For 8 crystals that contain hydrogen, we worked out the densities of states near the Fermi level. The method was LDA, and the program was GPAW. The table shows the values. The relaxation of the structures was done beforehand, with PBEsol. We did not calculate the mean atomic mass. It comes directly from the formula of each crystal.

<table>
<tr><th>crystal</th><th>structure</th><th>mean atomic mass (u)</th><th>DOS within 0.2 eV of the Fermi level (states/eV per atom)</th></tr>
<tr><td>Ag2PdH4</td><td>I4/mmm</td><td>46.60</td><td>0.06</td></tr>
<tr><td>BaAlCuH6</td><td>F-43m</td><td>25.99</td><td>0.08</td></tr>
<tr><td>Na2PdH2</td><td>I4/mmm</td><td>30.88</td><td>0.08</td></tr>
<tr><td>Li2PdH2</td><td>I4/mmm</td><td>24.46</td><td>0.09</td></tr>
<tr><td>BaAlAuH6</td><td>F-43m</td><td>40.81</td><td>0.13</td></tr>
<tr><td>Ag2PdH2</td><td>I4/mmm</td><td>64.84</td><td>0.18</td></tr>
<tr><td>Cu2PdH2</td><td>I4/mmm</td><td>47.11</td><td>0.23</td></tr>
<tr><td>TiH2</td><td>fluorite</td><td>16.63</td><td>0.57</td></tr>
</table>

In this table, the mean atomic mass and the density of states near the Fermi level do not seem to be related. The highest density of states near the Fermi level belongs to TiH2, with 0.57 states/eV per atom. The lowest density of states near the Fermi level belongs to Ag2PdH4, with 0.06 states/eV per atom.